Band gap, mean nearest-neighbour distance and formation energy of crystals that contain tellurium, as calculated

Let's start with the table. It holds the band gap, mean nearest-neighbour distance and formation energy of 13 crystals that contain tellurium, all computed with r2SCAN in VASP.

```
crystal        structure  band gap (eV)  mean nearest-neighbour distance (Å)  formation energy (eV/atom)
K2TeO3               P-3          3.888                                2.162                       −1.68
YAgTe2           P-42_1m          1.120                                2.930                       −1.11
Mg3Te2Se            C222          1.838                                2.727                       −1.07
MgZnTe2               Cm          2.330                                2.687                       −0.80
Cd3Pb9Te6SeS5         Cm          0.894                                3.013                       −0.55
SrGeTeS6           P-31m          0.000                                2.514                       −0.38
HgCdTe2               Cm          0.244                                2.841                       −0.38
MgZn5Te6           P-31m          0.000                                2.878                       −0.33
Cr2FeTe4          spinel          0.000                                2.652                       −0.32
Ge6TeSe5            C2/m          0.181                                2.663                       −0.11
Ge4TeSe2S         P4/mmm          0.000                                2.745                       −0.07
GeSb2Te2Se2        I-4m2          0.000                                2.883                       −0.04
GeAs2Te2S2            Cm          0.176                                2.407                        0.00
```

In general, a larger band gap comes with a lower formation energy in this table, with some exceptions. Ge6TeSe5 and SrGeTeS6 go against the trend. Ge6TeSe5 has the larger band gap of the two (0.181 eV versus 0.000 eV), but its formation energy of −0.11 eV/atom is higher than the −0.38 eV/atom we get for SrGeTeS6. Look also at GeAs2Te2S2 and MgZn5Te6. Here GeAs2Te2S2 has the larger band gap, 0.176 eV against 0.000 eV, while its formation energy, at 0.00 eV/atom, is higher than that of MgZn5Te6, which is −0.33 eV/atom. Of all the crystals here, GeAs2Te2S2 has the highest formation energy, at 0.00 eV/atom, and K2TeO3 has the lowest, at −1.68 eV/atom.